## Crystals that contain tungsten: density of states near the Fermi level, formation energy, mean nearest-neighbour distance and density

This entry lists 8 crystals that contain tungsten together with their density of states near the Fermi level, formation energy, mean nearest-neighbour distance and density, which I obtained from rev-vdW-DF2 calculations in VASP.

| crystal | DOS within 0.2 eV of the Fermi level (states/eV per atom) | formation energy (eV/atom) | mean nearest-neighbour distance (Å) | density (g/cm³) |
|---|---|---|---|---|
| WSbI (P-6m2) | 0.93 | 0.4546 | 2.8095 | 9.932 |
| TiWTeS3 (P3m1) | 0.60 | −0.9165 | 2.4787 | 6.269 |
| NbWSe4 (P-6m2) | 0.47 | −0.7004 | 2.5757 | 7.722 |
| PtW2Te4Se2 (P3m1) | 0.41 | −0.0574 | 2.6548 | 9.230 |
| VWMoS6 (Cm) | 0.38 | −1.0124 | 2.3774 | 5.548 |
| VWO4 (I-4m2) | 0.36 | −2.2785 | 1.9444 | 7.951 |
| WSnS4 (Cm) | 0.35 | −0.4376 | 2.4458 | 5.751 |
| Ti2WS6 (P-6m2) | 0.29 | −1.1848 | 2.4247 | 4.581 |

There is a tendency for the density of states near the Fermi level to be higher in crystals whose density is higher, but it does not hold for every pair. Compare PtW2Te4Se2 with TiWTeS3: the first has the higher density (9.230 g/cm³ against 6.269 g/cm³) and still the lower density of states near the Fermi level (0.41 states/eV per atom against 0.60 states/eV per atom). The 4 crystals that contain sulfur have a mean density of 5.537 g/cm³, the others one of 8.709 g/cm³.